**Table of Poisson's ratio, maximum zone-centre phonon frequency without LO shift, density and bulk modulus for crystals that contain sulfur**

This update covers 6 crystals that contain sulfur, with the Poisson's ratio, maximum zone-centre phonon frequency without LO shift, density and bulk modulus of each calculated with MACE-MPA-0+D3(BJ) in MACE.

| crystal | structure | Poisson's ratio | max. phonon at Γ, no LO shift (cm⁻¹) | density (g/cm³) | bulk modulus (GPa) |
|---|---|---|---|---|---|
| Bi2Sb2Te3S3 | C2/m | 0.292 | 240.78 | 6.417 | 30 |
| HfSeS | P3m1 | 0.217 | 307.51 | 7.048 | 36 |
| Sn5Se2S8 | P-3m1 | 0.246 | 344.29 | 4.843 | 38 |
| NbSeSBr2 | C2/m | 0.248 | 440.36 | 5.027 | 34 |
| B2S3 | P3_121 | 0.231 | 902.83 | 2.194 | 30 |
| CuSO3 | P2_1/m | 0.275 | 920.30 | 3.917 | 42 |

As a rough rule here, the higher the density, the lower the maximum zone-centre phonon frequency without LO shift. The trend does not hold for HfSeS compared with Bi2Sb2Te3S3. With 7.048 g/cm³ against 6.417 g/cm³, HfSeS has the higher density, but its maximum zone-centre phonon frequency without LO shift of 307.51 cm⁻¹ is higher than that of Bi2Sb2Te3S3, which is 240.78 cm⁻¹. Splitting the table, we find a mean maximum zone-centre phonon frequency without LO shift of 364.05 cm⁻¹ for the 3 crystals that contain selenium and 687.97 cm⁻¹ for the others. At the top end of the maximum zone-centre phonon frequency without LO shift column is CuSO3 (920.30 cm⁻¹), and at the bottom end is Bi2Sb2Te3S3 (240.78 cm⁻¹).